## Density of states near the Fermi level and change in volume per atom across niobium-doped crystals

Below you'll find density of states near the Fermi level and change in volume per atom for 13 niobium-doped crystals. These are calculated values (r2SCAN, run in VASP 6.6.1).

| crystal | crystal structure | defect | DOS within 0.4 eV of the Fermi level (states/eV per atom) | change in volume (%) |
|---|---|---|---|---|
| VRu | CsCl type | Nb-doped, cell of 32 atoms | 1.401 | 1.26 |
| Ta | bcc | Nb-doped, cell of 32 atoms | 1.292 | −0.02 |
| Zr | hcp | Nb-doped, cell of 36 atoms | 1.086 | −0.73 |
| MoSiC2 | P-4m2 | Nb-doped, cell of 32 atoms | 0.615 | 0.40 |
| TiMo7 | Cmmm | Nb-doped, cell of 32 atoms | 0.507 | 0.44 |
| VWN2 | Imm2 | Nb-doped, cell of 32 atoms | 0.485 | 1.52 |
| TaMoN2 | P-6m2 | Nb-doped, cell of 36 atoms | 0.430 | −0.01 |
| HfWCN | P3m1 | Nb-doped, cell of 36 atoms | 0.351 | −0.42 |
| HfTi3C2N2 | Pm | Nb-doped, cell of 32 atoms | 0.307 | 0.78 |
| HfTaC2 | R-3m | Nb-doped, cell of 28 atoms | 0.263 | 0.09 |
| TaW3Si8 | P4/mmm | Nb-doped, cell of 24 atoms | 0.212 | 1.07 |
| Mg2VO4 | spinel | Nb-doped, cell of 28 atoms | 0.203 | 2.21 |
| Hf4C3N | Pm-3m | Nb-doped, cell of 32 atoms | 0.188 | −0.71 |

Comparing the change in volume per atom with the density of states near the Fermi level across the table, there is no clear pattern.